Elastic constant C11, density and volume per atom of crystals of two elements from calculation

All values of elastic constant C11, density and volume per atom in the table refer to 18 crystals of two elements and were computed with the unnamed plane-wave code at the LDA level.

```
crystal	C11 (GPa)	density (g/cm³)	volume per atom (Å³)
CrN (rock salt)	653.00	6.900	7.9
VN (rock salt)	750.85	6.533	8.3
RuO2 (Pa-3)	539.37	8.097	9.1
IrO2 (Pa-3)	531.01	13.244	9.4
ScN (rock salt)	466.00	4.513	10.8
TiNi5 (F-43m)	368.37	8.627	11.0
MgO (wurtzite)	204.80	2.938	11.4
TaC (P-62m)	311.19	13.724	11.7
TcO3 (ReO3 type)	629.03	4.767	12.7
TiCu (WC type)	135.47	7.018	13.2
VSi (rock salt)	358.47	4.773	13.7
ZnHg (P4/mmm)	79.17	12.400	17.8
GeS (rock salt)	211.45	4.686	18.5
YRh (CsCl type)	175.17	8.471	18.8
Si11Sn (R3)	176.33	2.870	20.6
MgCl2 (R-3m)	76.63	2.517	20.9
AlAs (wurtzite)	134.30	3.796	22.3
GeTe (rock salt)	182.99	6.596	25.2
```

Among the crystals in the table, VN has the highest elastic constant C11 (750.85 GPa), whereas MgCl2 has the lowest (76.63 GPa). A smaller volume per atom is mostly found in crystals whose elastic constant C11 is higher. This trend does not hold for every pair, however. Of GeTe and ZnHg, GeTe has the higher elastic constant C11 (182.99 GPa against 79.17 GPa), yet its volume per atom (25.2 Å³) is larger than that of ZnHg (17.8 Å³). A similar elastic constant C11, 135.47 GPa for TiCu and 134.30 GPa for AlAs, does not imply a similar volume per atom: the values are 13.2 Å³ and 22.3 Å³.